# Crystals of three elements, calculated Young's modulus and Poisson's ratio

Entries: 16 crystals of three elements. For each, Young's modulus and Poisson's ratio as calculated with SevenNet-l3i5 (SevenNet).

```
crystal    structure  Young's modulus (GPa)  Poisson's ratio
Cs2TaCl6       Fm-3m                   7.83             0.35
Sn4Se5S3          Cm                  38.74             0.28
Ge2TeS3         R-3m                  45.52             0.32
GaInSe2         P2/m                  52.16             0.30
LuTeF           R-3m                  58.25             0.33
Co2AuSn        P-6m2                  75.71             0.40
Cr2CoPb      Heusler                  82.82             0.39
NbAsO5            Cc                 102.51             0.12
Nb3Al3N8          Pm                 112.64             0.34
Fe2Si3Ge        I4mm                 142.55             0.34
ScInO3           R32                 170.85             0.33
Co2Rh3Ru        C2/m                 177.38             0.36
Mn3Fe3Ge2       R-3m                 188.32             0.34
MoSi2C3         Imm2                 204.07             0.37
Co2NiRh         P3m1                 208.19             0.35
Ti2NbN3        P-3m1                 306.25             0.32
```

The table gives no clear link between Young's modulus and Poisson's ratio.